### Crystals of two elements: volume per atom and density

Below are 6 crystals of two elements. Their volume per atom and density were calculated using PBE as implemented in the unnamed plane-wave code.

| crystal | structure | volume per atom (Å³) | density (g/cm³) |
|---|---|---|---|
| K2F | P4/mmm | 41.0 | 1.31 |
| Al3C4 | P4/mmm | 11.7 | 2.61 |
| MgO | R3m | 12.3 | 2.73 |
| Si4Se3 | R3 | 24.4 | 3.39 |
| SnO2 | Pbcn | 12.3 | 6.77 |
| Tl2Br | R-3m | 34.3 | 7.89 |

We see no obvious link between volume per atom and density in this set. Dividing the mean atomic mass (in u) by the volume per atom (in Å³) and multiplying by 1.6605 gives the density in g/cm³. The volume per atom ranges from 11.7 Å³ for Al3C4 to 41.0 Å³ for K2F.